# Carbon-doped crystals and their substitution energy and distance to the site's neighbours

Calculations with MACE-MPA-0+D3(BJ) in MACE 0.3.16 gave the substitution energy and distance to the site's neighbours of 21 carbon-doped crystals. The table shows the results.

| crystal | crystal structure | defect | substitution energy (eV) | mean distance to neighbours (Å) |
|---|---|---|---|---|
| BN | – | C-doped, sheet, cell of 32 atoms | 4.50 | 1.474 |
| Al3B2P5 | Imm2 | C-doped, cell of 30 atoms | 1.83 | 1.756 |
| Si3N4 | P6_3/m | C-doped, cell of 28 atoms | 3.07 | 1.764 |
| Si2N2O | Cmc2_1 | C-doped, cell of 30 atoms | 2.97 | 1.767 |
| B12AsP | R3m | C-doped, cell of 56 atoms | 1.63 | 1.774 |
| ZrSiO4 | I4_1/amd | C-doped, cell of 36 atoms | 7.90 | 1.780 |
| Si5GeN8 | Pm | C-doped, cell of 28 atoms | 2.85 | 1.797 |
| Si2GeN4 | P2_1/m | C-doped, cell of 28 atoms | 2.68 | 1.800 |
| TiSi5N8 | Pm | C-doped, cell of 28 atoms | 2.74 | 1.805 |
| Hf3Si3N8 | R3 | C-doped, cell of 28 atoms | 2.60 | 1.837 |
| AlN | wurtzite | C-doped, cell of 48 atoms | 3.74 | 1.901 |
| Cu2ZnSnSe4 | I-42m | C-doped, cell of 32 atoms | 3.38 | 1.973 |
| CuSbS2 | Pnma | C-doped, cell of 32 atoms | 3.62 | 2.013 |
| AlGa2AsP2 | P3m1 | C-doped, cell of 24 atoms | 1.89 | 2.031 |
| InAlN2 | P3m1 | C-doped, cell of 36 atoms | 3.09 | 2.048 |
| Al2GaN3 | I4/mmm | C-doped, cell of 30 atoms | 2.85 | 2.050 |
| YGa4InN6 | P3m1 | C-doped, cell of 36 atoms | 2.11 | 2.051 |
| GaInN2 | P3m1 | C-doped, cell of 36 atoms | 2.49 | 2.066 |
| GaIn3N4 | P3m1 | C-doped, cell of 32 atoms | 2.03 | 2.140 |
| Sc3AlN4 | I4/mmm | C-doped, cell of 32 atoms | 3.64 | 2.214 |
| ScAlInN3 | P-3m1 | C-doped, cell of 48 atoms | 2.56 | 2.269 |

C-doped ZrSiO4 has the highest substitution energy in the table, 7.90 eV. C-doped B12AsP has the lowest, 1.63 eV. The distance to the site's neighbours and the substitution energy show no clear relation in this table. Compare C-doped Si3N4 and C-doped ZrSiO4. Their distance to the site's neighbours is almost equal, at 1.764 Å and 1.780 Å. Their substitution energy differs, at 3.07 eV and 7.90 eV. Defects here are neutral. Their energies refer to the pure elements as the source and sink of atoms.